**Table of crystals that contain lanthanum with computed elastic constant C11 and density**

Here we have 6 crystals that contain lanthanum. Their elastic constant C11 and density were computed with PBE, using VASP. The mean atomic mass column is not a result of the calculations but follows from the formula.

```
crystal,structure,mean atomic mass (u),C11 (GPa),density (g/cm³)
NaCaLaCl6,P312,46.08,37,2.6
La2CdS4,spinel,74.07,74,4.2
NaCaLaBr6,P312,75.71,31,3.6
LaO,rock salt,77.45,247,7.5
LaTlO3,cubic perovskite,78.26,224,8.1
NaLaPI,P4/mmm,79.94,95,4.4
```

As a rule, crystals with a higher density here also have a higher elastic constant C11, though not every pair follows it. The tendency does not hold for NaCaLaBr6 compared with NaCaLaCl6. Although the density of NaCaLaBr6 is higher, at 3.6 g/cm³ against 2.6 g/cm³, its elastic constant C11 of 31 GPa is lower than the 37 GPa of NaCaLaCl6.

For the elastic constant C11, the extremes are LaO (247 GPa) and NaCaLaBr6 (31 GPa). Among the crystals that contain sodium, 3 in number, the mean elastic constant C11 is 54 GPa. For the other crystals it is 182 GPa.